The table lists electron affinity, ionisation energy and band gap for 6 films that contain strontium. All values were calculated with PBEsol in SIESTA. The geometries are HSE06-relaxed.

```
crystal	crystal structure	film	electron affinity (eV)	ionisation energy (eV)	band gap (eV)
SrSnO3(001)	Pnma	8.6 Å	4.40	5.6	1.22
Sr2MgSb2(100)	Cmc2_1	7.1 Å	3.08	3.4	0.29
SrZn2P2(11-20)	P-3m1	6.1 Å	2.89	3.8	0.93
Sr5TeSe4(001)	I4/m	9.4 Å	1.87	4.3	2.47
Sr3Al2O6(101)	I4/mmm	3.7 Å	1.86	4.7	2.86
Sr2NF(001)	Fd-3m	7.9 Å	0.35	1.7	1.31
```

Sr3Al2O6(101) has the largest band gap in the table: 2.86 eV. Sr2MgSb2(100) has the smallest: 0.29 eV. The trend is negative. A larger band gap usually comes with a smaller electron affinity. Not every pair fits. For SrSnO3(001), the band gap is 1.22 eV, larger than the 0.29 eV of Sr2MgSb2(100). Its electron affinity of 4.40 eV is larger than the 3.08 eV of Sr2MgSb2(100).